Summary of mean nearest-neighbour distance and surface energy for films that contain silicon

The following table summarises mean nearest-neighbour distance and surface energy for 14 films that contain silicon. The values were computed in VASP at the PBE level.

<table>
<tr><th>crystal</th><th>crystal structure</th><th>film</th><th>mean nearest-neighbour distance (Å)</th><th>surface energy (J/m²)</th></tr>
<tr><td>Ir2SiGe(100)</td><td>P2_1</td><td>4.8 Å</td><td>2.466</td><td>0.94</td></tr>
<tr><td>NiSi2(110)</td><td>fluorite</td><td>3.8 Å</td><td>2.312</td><td>1.20</td></tr>
<tr><td>TiIrSi2(100)</td><td>Pmn2_1</td><td>5.9 Å</td><td>2.473</td><td>1.38</td></tr>
<tr><td>PtSi(001)</td><td>Pnma</td><td>9.0 Å</td><td>2.415</td><td>1.45</td></tr>
<tr><td>YSi(100)</td><td>Cmcm</td><td>8.6 Å</td><td>2.697</td><td>1.61</td></tr>
<tr><td>CoNiSiGe(010)</td><td>P2_1/m</td><td>4.9 Å</td><td>2.256</td><td>1.69</td></tr>
<tr><td>TaMnSi4(100)</td><td>C2/m</td><td>3.9 Å</td><td>2.476</td><td>1.76</td></tr>
<tr><td>TiSi2O6(001)</td><td>C2/c</td><td>10.1 Å</td><td>1.655</td><td>1.78</td></tr>
<tr><td>MoSiGe(110)</td><td>I4mm</td><td>7.0 Å</td><td>2.580</td><td>1.87</td></tr>
<tr><td>WSiC2(11-20)</td><td>P6_3mc</td><td>4.7 Å</td><td>1.881</td><td>1.97</td></tr>
<tr><td>ScCoSi(010)</td><td>Pnma</td><td>8.0 Å</td><td>2.374</td><td>2.07</td></tr>
<tr><td>Si2GeN4(001)</td><td>P2_1/m</td><td>13.6 Å</td><td>1.735</td><td>2.15</td></tr>
<tr><td>ZrHfSi2(010)</td><td>Pmc2_1</td><td>5.3 Å</td><td>2.566</td><td>2.26</td></tr>
<tr><td>Zr3Ru2WSi3(010)</td><td>Amm2</td><td>5.9 Å</td><td>2.566</td><td>2.47</td></tr>
</table>

Within this set, the surface energy cannot be inferred from the mean nearest-neighbour distance, as no clear relation between them is seen. Values of the surface energy range from 0.94 J/m² for Ir2SiGe(100) to 2.47 J/m² for Zr3Ru2WSi3(010). PtSi(001) and ScCoSi(010) have nearly the same mean nearest-neighbour distance (2.415 Å and 2.374 Å) but clearly different values of the surface energy (1.45 J/m² and 2.07 J/m²).